**Lattice parameter a and density across crystals of space group Pnma that contain germanium**

Here are the lattice parameter a and density of 6 crystals of space group Pnma that contain germanium, as obtained from PBE calculations with the unnamed code. The calculations do not produce the mean atomic mass. It is taken from the formula.

\begin{tabular}{lrrr}
\hline
crystal & a (Å) & mean atomic mass (u) & density (g/cm³) \\
\hline
PtGe & 5.83 & 133.86 & 13.2 \\
PdGe & 5.81 & 89.53 & 9.0 \\
SrCaGe & 8.15 & 66.78 & 3.6 \\
NiGe & 5.39 & 65.66 & 7.9 \\
TiNiGe & 6.26 & 59.73 & 7.1 \\
TiSiGe & 6.93 & 49.53 & 5.4 \\
\hline
\end{tabular}

The extremes of the lattice parameter a are SrCaGe at 8.15 Å and NiGe at 5.39 Å. The density and the lattice parameter a tend to move in opposite directions in this table. Compare PtGe with NiGe: at 13.2 g/cm³ against 7.9 g/cm³, the density of PtGe is higher, while its lattice parameter a of 5.83 Å is larger than the 5.39 Å of NiGe. The lattice parameter a rises steadily down the group in NiGe 5.39 Å, PdGe 5.81 Å, PtGe 5.83 Å.